# Crystals that contain silicon: mean nearest-neighbour distance, density and formation energy

Here 11 crystals that contain silicon appear with their mean nearest-neighbour distance, density and formation energy, each computed with MACE-MPA-0 using MACE.

```
crystal	mean nearest-neighbour distance (Å)	density (g/cm³)	formation energy (eV/atom)
ThSi (P6_3/mmc)	2.90	6.66	-0.1831
HfTi2Si3C6 (P31m)	1.92	4.91	-0.1208
Ti2SiGe3 (C222_1)	2.61	6.09	-0.4466
Nb2Co2NiPtSi4 (C222)	2.33	8.41	-0.5489
SrCaAl4Si4 (P2/m)	2.63	2.65	-0.3046
Ge2SiN4 (Cc)	1.80	4.91	-0.3528
HfCoSi4 (Amm2)	2.43	6.87	-0.2447
ZrSiGe2S8 (Immm)	2.35	3.49	-0.3765
Sr6SiGeO2 (Pmma)	2.67	4.26	-1.4300
NiPt5SiGe3 (Amm2)	2.48	13.57	-0.4739
Si3GeSnC3 (Pmm2)	1.98	4.57	0.2029
```

NiPt5SiGe3 has the highest density in the table, 13.57 g/cm³, and SrCaAl4Si4 the lowest, 2.65 g/cm³. The density and the formation energy show no clear relation in this table.